Calculated volume per atom, formation energy and minimum optical phonon frequency for crystals that contain sulfur

The volume per atom, formation energy and minimum optical phonon frequency shown here for 8 crystals that contain sulfur were obtained by calculation, with PBE as the method and Quantum ESPRESSO 7.5 as the program.

```
crystal     structure  volume per atom (Å³)  formation energy (eV/atom)  min. optical phonon at Γ (cm⁻¹)
Li2Be2CS         P4mm                 10.32                     -0.4415                           168.43
Rh2S3            R-3c                 16.55                     -0.4925                           157.00
Mg4Al6SO12      I-43m                 13.98                     -2.8047                           153.25
Al3GaS6            R3                 17.84                     -0.8972                           107.95
PdPtS2           P2/m                 19.17                     -0.3987                            43.26
Cd2TeS           P3m1                 30.64                     -0.4970                            30.52
Pb2TeS           R-3m                 30.93                     -0.4644                            19.02
GeSnS2         P4/mmm                 22.67                     -0.2724                          -168.46
```

If we compare the volume per atom with the minimum optical phonon frequency, the one generally rises as the other falls, though not in every case. One exception is Rh2S3 compared with Mg4Al6SO12. Although the volume per atom of Rh2S3 is larger, at 16.55 Å³ against 13.98 Å³, its minimum optical phonon frequency of 157.00 cm⁻¹ is higher than the 153.25 cm⁻¹ of Mg4Al6SO12. The largest volume per atom in the table belongs to Pb2TeS, at 30.93 Å³, and the smallest to Li2Be2CS, at 10.32 Å³. It is usual for PBE to give slightly larger volumes than measured. The densities are then slightly too low. Where a frequency in the table carries a minus sign, it stands for an imaginary mode. Such a mode indicates that the structure, as given, is not stable.